Comparing minimum direct gap, electron affinity and ionisation energy in sheets that contain phosphorus

Each row of the table is one of 10 sheets that contain phosphorus, and the columns give the minimum direct gap, electron affinity and ionisation energy. These numbers were not measured but calculated, with PBEsol in VASP 6.6.1.

| crystal | minimum direct gap (eV) | electron affinity (eV) | ionisation energy (eV) |
|---|---|---|---|
| HgPSeS2 | 1.7 | 4.247 | 5.93 |
| BiPS3 | 0.9 | 4.875 | 5.58 |
| BePS3 | 2.0 | 3.988 | 6.01 |
| P2Se3 | 2.0 | 3.650 | 5.43 |
| SnPHSe3 | 1.6 | 3.903 | 5.31 |
| SnPHS3 | 2.2 | 3.693 | 5.76 |
| PbPS3 | 2.3 | 3.918 | 6.02 |
| In2PICl2 | 0.2 | 5.091 | 5.24 |
| PbPSe3 | 1.7 | 4.110 | 5.58 |
| PbPTe3 | 1.1 | 4.055 | 5.08 |

There is a tendency in the table: where the ionisation energy is higher, the minimum direct gap is usually larger as well. It is a tendency, not a strict law, so some crystals may not follow it. HgPSeS2 does not follow this pattern. Its ionisation energy of 5.93 eV is higher than the 5.43 eV of P2Se3, yet its minimum direct gap, 1.7 eV, is smaller than that of P2Se3 (2.0 eV). It helps to compare groups. Among the 5 crystals that contain sulfur, the ionisation energy averages 5.86 eV, whereas the remaining crystals average 5.33 eV.